Calculated density and volume per atom of crystals with the zinc-blende structure

Calculations with PBEsol0 in the unnamed plane-wave code provided the density and volume per atom of the 8 crystals with the zinc-blende structure listed here. Unlike the other columns, the mean atomic mass requires no calculation beyond the formula.

| crystal | density (g/cm³) | volume per atom (Å³) | mean atomic mass (u) |
|---|---|---|---|
| SiC | 3.270 | 10.2 | 20.05 |
| ZnS | 4.196 | 19.3 | 48.72 |
| GaP | 4.187 | 20.0 | 50.35 |
| BeTe | 5.149 | 22.0 | 68.31 |
| ZnSe | 5.350 | 22.4 | 72.18 |
| GaAs | 5.383 | 22.3 | 72.32 |
| InP | 4.836 | 25.0 | 72.90 |
| HgS | 7.711 | 25.1 | 116.33 |

HgS shows the highest density in the table, 7.711 g/cm³, while SiC shows the lowest, 3.270 g/cm³. The density and the mean atomic mass tend to rise together: a higher density usually comes with a higher mean atomic mass. ZnSe and InP run against this tendency. The density is 5.350 g/cm³ for ZnSe and 4.836 g/cm³ for InP, but the mean atomic mass of ZnSe, 72.18 u, is lower than that of InP, 72.90 u. The volume per atom is 25.0 Å³ for InP and 22.4 Å³ for ZnSe. This difference explains why InP is the less dense crystal despite its heavier atoms.